**Mean nearest-neighbour distance and minimum direct gap across a set of films with (11-20) faces**

This table collects calculated values for 11 films with (11-20) faces. The properties shown are mean nearest-neighbour distance and minimum direct gap, and every value comes from PBEsol calculations in Quantum ESPRESSO 7.5.

```
crystal           crystal structure                    film  mean nearest-neighbour distance (Å)  minimum direct gap (eV)
CaAlAs(11-20)                  P3m1                   4.0 Å                                2.600                     0.80
HgCdTe2(11-20)                    –  9 Å, Te at the surface                                2.770                     0.93
CaCuP(11-20)               P6_3/mmc                   4.0 Å                                2.394                     1.04
ZnCd3Se4(11-20)                P3m1                   4.2 Å                                2.490                     2.25
Ga5As4P(11-20)                  R3m                   4.0 Å                                2.369                     1.76
Sn5Se4S(11-20)                 R-3m                   8.4 Å                                2.726                     0.75
Hg5Se2S3(11-20)                 R3m                   6.4 Å                                2.513                     1.03
AlGa2N3(11-20)                 P3m1                   7.9 Å                                1.873                     1.78
SrCuSb(11-20)              P6_3/mmc                   4.5 Å                                2.665                     1.14
CaSb2O6(11-20)                P-31m                   5.3 Å                                1.963                     1.88
Na2BiSbS4(11-20)                  –  8 Å, Sb at the surface                                2.585                     1.87
```

Comparing any two crystals in the table, the one with the larger minimum direct gap will usually have the smaller mean nearest-neighbour distance. This is a general pattern rather than a rule without exceptions. We can see an exception when we compare ZnCd3Se4(11-20) with AlGa2N3(11-20). ZnCd3Se4(11-20) has the larger minimum direct gap (2.25 eV against 1.78 eV), and yet its mean nearest-neighbour distance of 2.490 Å is larger than the 1.873 Å of AlGa2N3(11-20). We find another exception in Na2BiSbS4(11-20) and CaCuP(11-20). Although the minimum direct gap is larger for Na2BiSbS4(11-20) (1.87 eV) than for CaCuP(11-20) (1.04 eV), the mean nearest-neighbour distance of Na2BiSbS4(11-20), 2.585 Å, is larger than that of CaCuP(11-20), which is 2.394 Å. CaSb2O6(11-20) and Na2BiSbS4(11-20) have nearly the same minimum direct gap, 1.88 eV and 1.87 eV, but their mean nearest-neighbour distance differs clearly: 1.963 Å against 2.585 Å. Of all the crystals in the table, ZnCd3Se4(11-20) has the largest minimum direct gap, at 2.25 eV, and Sn5Se4S(11-20) has the smallest minimum direct gap, at 0.75 eV.